Using CP2K 2026.2 with optB88-vdW, we calculated the band gap, lattice parameter c and density of 12 crystals of space group R-3m that contain oxygen. The table summarizes the values. No calculation was needed for the mean atomic mass, since it follows from the formula.

| crystal | band gap (eV) | c (Å) | mean atomic mass (u) | density (g/cm³) |
|---|---|---|---|---|
| InAgO2 | 0.178 | 19.23 | 64 | 6.845 |
| AgBiO2 | 0.914 | 19.38 | 87 | 7.489 |
| LiCoO2 | 1.269 | 13.97 | 24 | 4.980 |
| HfTiO4 | 1.550 | 16.90 | 48 | 8.019 |
| NaInO2 | 1.865 | 16.52 | 42 | 5.455 |
| HfSnO4 | 1.914 | 18.52 | 60 | 8.952 |
| CuScO2 | 2.120 | 17.27 | 35 | 4.501 |
| LaCuO2 | 2.730 | 17.15 | 59 | 5.251 |
| RbScO2 | 3.240 | 19.19 | 41 | 4.562 |
| RbLuO2 | 3.300 | 19.40 | 73 | 7.424 |
| RbLaO2 | 3.369 | 19.62 | 64 | 5.337 |
| RbYO2 | 3.581 | 19.48 | 52 | 4.991 |

In most cases, a larger lattice parameter c goes together with a higher mean atomic mass. One exception: RbScO2 has a larger lattice parameter c than LaCuO2 (19.19 Å against 17.15 Å), while the mean atomic mass of RbScO2 is lower (41 u against 59 u). RbScO2 and RbLuO2 have nearly the same lattice parameter c (19.19 Å and 19.40 Å), yet their values of mean atomic mass differ clearly: 41 u and 73 u. For RbScO2 19.19 Å, RbYO2 19.48 Å, RbLaO2 19.62 Å, where a single element moves down its group, the lattice parameter c goes up at each step.